The data set covers 13 point defects in crystals that contain cobalt. For each of them it gives the change in volume per atom, distance to the site's neighbours and maximum atomic spin moment, calculated with PBEsol using the unnamed code.

| crystal | crystal structure | defect | change in volume (%) | mean distance to neighbours (Å) | max. spin moment of an atom (μB) |
|---|---|---|---|---|---|
| TaAlCo2 | Heusler | Sn-doped, cell of 32 atoms | 1.43 | 2.6151 | 1.0 |
| Fe2Co3Ni3 | P-4m2 | Cu-doped, cell of 32 atoms | 0.00 | 2.4706 | 2.7 |
| CoRu | P3m1 | 6.25% Fe | 0.07 | 2.5708 | 1.8 |
| Co3Si | P6_3/mmc | Sn-doped, cell of 24 atoms | 5.32 | 2.5469 | 1.1 |
| CrCoSi2 | P2_1 | 6.25% Sn | 2.70 | 2.6796 | 0.5 |
| Co2CuAg | P-6m2 | 6.25% Au | 1.53 | 2.5996 | 1.8 |
| Al4Co3Ni2Ru3 | P2/m | 11.1% Pd | 1.18 | 2.5166 | 0.8 |
| Co3Ni4Cu3 | P3m1 | 16.7% Fe | 0.27 | 2.4613 | 2.4 |
| Na2GaCoO4 | C2/m | N-doped, cell of 32 atoms | 0.46 | 1.8924 | 0.3 |
| CoPdO2 | R-3m | 25% Fe | -0.87 | 1.8925 | 3.0 |
| Co2NiMo2 | I4/mmm | Ga-doped, cell of 25 atoms | 0.93 | 2.5983 | 1.0 |
| MnGaCo2 | Heusler | Al-doped, cell of 32 atoms | -0.05 | 2.4334 | 2.7 |
| Co3Mo | P6_3/mmc | Mn-doped, cell of 24 atoms | -1.31 | 2.4792 | 1.8 |

Of all entries, Sn-doped Co3Si has the largest change in volume per atom (5.32 %) and Mn-doped Co3Mo the smallest (-1.31 %). Crystals with a larger distance to the site's neighbours mostly have a larger change in volume per atom as well, though the rule does not hold for every pair. For Mn-doped Co3Mo and N-doped Na2GaCoO4 the tendency is reversed: distance to the site's neighbours 2.4792 Å against 1.8924 Å, change in volume per atom -1.31 % against 0.46 %, so Mn-doped Co3Mo has the larger distance to the site's neighbours but the smaller change in volume per atom. Sn-doped TaAlCo2 and Sn-doped Co3Si form a further exception. The distance to the site's neighbours of Sn-doped TaAlCo2, 2.6151 Å, is larger than the 2.5469 Å of Sn-doped Co3Si, whereas the change in volume per atom of Sn-doped TaAlCo2, 1.43 %, is smaller than the 5.32 % of Sn-doped Co3Si.